For 9 sheets that contain sulfur, the band gap and energy above the bulk below were calculated with PBE+D3 in SIESTA.

| crystal | form | band gap (eV) | energy above the bulk (J/m²) |
|---|---|---|---|
| SiS2 | single layer | 3.13 | 0.295 |
| Ga2In2Se3S | single layer | 1.64 | 0.302 |
| GaS | single layer | 2.59 | 0.337 |
| Sb4SeS5 | 3 layers | 0.24 | 0.345 |
| Sn4Se3S5 | 2 layers | 0.92 | 0.385 |
| Sb2S3 | 2 layers | 0.51 | 0.388 |
| Sb2TeSeS | 2 layers | 0.30 | 0.518 |
| ZnIn2S4 | single layer | 0.00 | 0.704 |
| LaBiS2O | 2 layers | 0.65 | 0.754 |

Where the energy above the bulk is higher, the band gap tends to be smaller. LaBiS2O breaks this tendency: its energy above the bulk is higher than that of Sb4SeS5 (0.754 J/m² against 0.345 J/m²), yet its band gap is larger (0.65 eV against 0.24 eV).